This table holds band gap and minimum optical phonon frequency for 11 crystals of space group P-42m. The values come from LDA calculations run in CP2K.

| crystal | band gap (eV) | min. optical phonon at Γ (cm⁻¹) |
|---|---|---|
| Tl5CuSe8 | 0.000 | 26.5 |
| In4SbAsP2 | 0.000 | 48.7 |
| Al4Bi2SbAs | 0.568 | 49.4 |
| Si5Sn2Pb | 0.177 | 59.1 |
| Ga4SbAsP2 | 0.248 | 71.1 |
| Si5GeSn2 | 0.311 | 74.0 |
| Al4SbAsP2 | 0.550 | 87.0 |
| Ga2InSbN4 | 0.000 | 87.5 |
| AlGaB2As4 | 0.659 | 104.1 |
| AlGaB2P4 | 0.626 | 151.6 |
| AlGaB2N4 | 3.368 | 278.0 |

Of all entries, AlGaB2N4 has the highest minimum optical phonon frequency (278.0 cm⁻¹) and Tl5CuSe8 the lowest minimum optical phonon frequency (26.5 cm⁻¹). The minimum optical phonon frequency and the band gap tend to rise together: a higher minimum optical phonon frequency usually comes with a larger band gap. Ga2InSbN4 and Al4Bi2SbAs go against this. The minimum optical phonon frequency is 87.5 cm⁻¹ for Ga2InSbN4 and 49.4 cm⁻¹ for Al4Bi2SbAs, while the band gap is 0.000 eV for Ga2InSbN4 and 0.568 eV for Al4Bi2SbAs, so Ga2InSbN4 has the smaller band gap despite its higher minimum optical phonon frequency.